Density, formation energy and density of states near the Fermi level of crystals that contain aluminium

For 15 crystals that contain aluminium, the density, formation energy and density of states near the Fermi level were computed at the optB88-vdW level with CP2K 2026.2. The results are collected in the table.

\begin{tabular}{lrrr}
\hline
crystal & density (g/cm³) & formation energy (eV/atom) & DOS within 0.2 eV of the Fermi level (states/eV per atom) \\
\hline
Sc2AlAs3 (P-6m2) & 4.585 & -0.9449 & 0.19 \\
Al3Pd2 (P-3m1) & 5.986 & -0.7888 & 0.24 \\
TiNbAlC (P-3m1) & 5.200 & -0.6813 & 0.32 \\
ZrTa3Al2C2 (P3m1) & 9.822 & -0.6472 & 0.36 \\
ZrNb3Al2C2 (P3m1) & 6.076 & -0.6307 & 0.41 \\
NbAlRu2 (Heusler) & 8.953 & -0.6271 & 0.08 \\
La2AlSi (Amm2) & 4.986 & -0.5938 & 0.78 \\
Al3AsSeS2 (Cm) & 3.273 & -0.5005 & 0.37 \\
Al3Ru2 (P-3m1) & 6.011 & -0.4722 & 0.39 \\
Al4CuRu (Cmmm) & 5.241 & -0.3417 & 0.36 \\
Al6CuIr (P-6m2) & 5.509 & -0.2941 & 0.34 \\
AlRu2Mo (Heusler) & 9.347 & -0.2854 & 0.97 \\
TiAlRuW (F-43m) & 9.986 & -0.1726 & 1.15 \\
Ta3AlC (Pm-3m) & 12.282 & -0.1589 & 1.40 \\
AlWC2 (P3m1) & 7.652 & 0.1262 & 0.45 \\
\hline
\end{tabular}

Crystals with a higher formation energy tend to have a higher density of states near the Fermi level as well. An exception is formed by Al6CuIr and ZrNb3Al2C2: the formation energy of Al6CuIr (−0.2941 eV/atom) is higher than that of ZrNb3Al2C2 (−0.6307 eV/atom), yet its density of states near the Fermi level (0.34 states/eV per atom) is lower than that of ZrNb3Al2C2 (0.41 states/eV per atom).

The tendency is likewise not followed by NbAlRu2 and TiNbAlC. The higher formation energy is found for NbAlRu2 (−0.6271 eV/atom, compared with −0.6813 eV/atom for TiNbAlC), while the density of states near the Fermi level of NbAlRu2, 0.08 states/eV per atom, is lower than that of TiNbAlC, 0.32 states/eV per atom. Of all entries, the density of states near the Fermi level is highest for Ta3AlC (1.40 states/eV per atom) and lowest for NbAlRu2 (0.08 states/eV per atom).